## Films with (0001) faces: ionisation energy, electron affinity and band gap

The table lists ionisation energy, electron affinity and band gap for 11 films with (0001) faces, calculated with r2SCAN in VASP 6.6.1. Structures had been relaxed with PBEsol before these calculations.

| crystal | crystal structure | film | ionisation energy (eV) | electron affinity (eV) | band gap (eV) |
|---|---|---|---|---|---|
| Lu2O3(0001) | P-3m1 | 11.3 Å | 6.99 | 2.25 | 4.7 |
| MgGeO3(0001) | R-3 | 13.8 Å | 6.12 | 1.59 | 4.5 |
| La2O3(0001) | P-3m1 | 6.0 Å | 5.79 | 1.33 | 4.5 |
| SiO2(0001) | P3_121 | 7.3 Å | 8.86 | 4.62 | 4.2 |
| Bi2O3(0001) | R-3c | 4.6 Å | 4.76 | 2.53 | 2.2 |
| Ge3N4(0001) | P6_3/m | 6.2 Å | 6.51 | 5.00 | 1.5 |
| Na3P(0001) | P6_3/mmc | 17.5 Å | 2.69 | 1.77 | 0.9 |
| Ba9Al2GaN9(0001) | – | 8 Å, Al at the surface | 2.93 | 2.02 | 0.9 |
| Ge15Sb2N18(0001) | – | 8 Å, Sb at the surface | 5.33 | 4.47 | 0.9 |
| Ba9Sc2GaN9(0001) | – | 8 Å, Sc at the surface | 2.41 | 1.80 | 0.6 |
| GeSn(0001) | R-3m | 21.2 Å, H-capped | 4.55 | 4.37 | 0.2 |

The ionisation energy and the band gap tend to rise together: a higher ionisation energy mostly comes with a larger band gap. Ge3N4(0001) does not fit this trend. Its ionisation energy is higher than that of La2O3(0001) (6.51 eV against 5.79 eV), yet its band gap is smaller (1.5 eV against 4.5 eV). GeSn(0001) and Na3P(0001) likewise go against the tendency. The ionisation energy of GeSn(0001) is higher (4.55 eV against 2.69 eV), and still its band gap is smaller (0.2 eV against 0.9 eV). Of all crystals here, SiO2(0001) has the highest ionisation energy and Ba9Sc2GaN9(0001) the lowest. Averaged over the 5 crystals that contain oxygen, the ionisation energy is 6.50 eV. The remaining crystals average 4.07 eV.